Calculations with PBEsol in ABINIT gave the volume per atom and density of states near the Fermi level for 9 crystals that contain chromium, which are tabulated below.

```
crystal,structure,volume per atom (Å³),DOS within 0.2 eV of the Fermi level (states/eV per atom)
VCrB7C,Pm,7.3,0.116
HfCrN2,P4/mmm,10.3,0.332
ZrCrN2,P4/mmm,10.6,0.351
CrB,I4_1/amd,8.1,0.523
CrSb,NiAs type,19.6,0.536
NbCrMo2C2,P3m1,12.0,0.537
CrCS,Pmn2_1,10.8,0.642
CrS,NiAs type,13.3,0.731
LiCrRu2,Heusler,12.0,0.800
```

Among these crystals, the density of states near the Fermi level was highest for LiCrRu2, with 0.800 states/eV per atom, and lowest for VCrB7C, with 0.116 states/eV per atom. Crystals with a higher density of states near the Fermi level mostly showed a larger volume per atom as well. The comparison of LiCrRu2 with CrSb ran counter to this: a density of states near the Fermi level of 0.800 states/eV per atom against 0.536 states/eV per atom came with a volume per atom of 12.0 Å³ against 19.6 Å³, so the volume per atom of LiCrRu2 was smaller. Despite a similar density of states near the Fermi level, 0.536 states/eV per atom for CrSb and 0.537 states/eV per atom for NbCrMo2C2, their volume per atom differed markedly, at 19.6 Å³ and 12.0 Å³.